# Crystals that contain fluorine: transverse speed of sound, Poisson's ratio, Young's modulus and formation energy

The transverse speed of sound, Poisson's ratio, Young's modulus and formation energy shown for these 13 crystals that contain fluorine come from SevenNet-l3i5+D3(BJ) calculations run in SevenNet.

| crystal | structure | transverse speed of sound (km/s) | Poisson's ratio | Young's modulus (GPa) | formation energy (eV/atom) |
|---|---|---|---|---|---|
| Mg3ZnF8 | Immm | 3.6 | 0.2922 | 119 | -3.30 |
| MgZnF4 | I4_1md | 3.2 | 0.3190 | 108 | -2.98 |
| MgZn3F8 | Immm | 2.9 | 0.3427 | 96 | -2.66 |
| Li2TaOF5 | P3_1 | 2.7 | 0.2329 | 90 | -3.13 |
| Li2SbOF5 | P3_1 | 2.9 | 0.2367 | 85 | -2.50 |
| BaSr3Cl4F4 | I4mm | 2.3 | 0.3060 | 58 | -3.42 |
| LiCd5O3F5 | R3m | 1.9 | 0.3730 | 53 | -1.77 |
| BaSrCl2F2 | Imma | 2.1 | 0.3172 | 51 | -3.42 |
| BaHgAsF | P4/nmm | 1.6 | 0.3310 | 51 | -1.78 |
| Ba3SrCl4F4 | I4mm | 2.0 | 0.3195 | 47 | -3.42 |
| Na3ZrF8 | Cmcm | 2.2 | 0.2999 | 36 | -2.99 |
| Na5Cl4F | I4/mmm | 2.4 | 0.2969 | 32 | -2.02 |
| Na2InH4O4F | P4/nmm | 2.1 | 0.3295 | 32 | -1.50 |

The Young's modulus and the transverse speed of sound mostly rise together across the table. Compared with Na5Cl4F, LiCd5O3F5 has the higher Young's modulus (53 GPa against 32 GPa) and still the lower transverse speed of sound (1.9 km/s against 2.4 km/s). The highest transverse speed of sound is found for Mg3ZnF8 and the lowest for BaHgAsF, with 3.6 km/s and 1.6 km/s.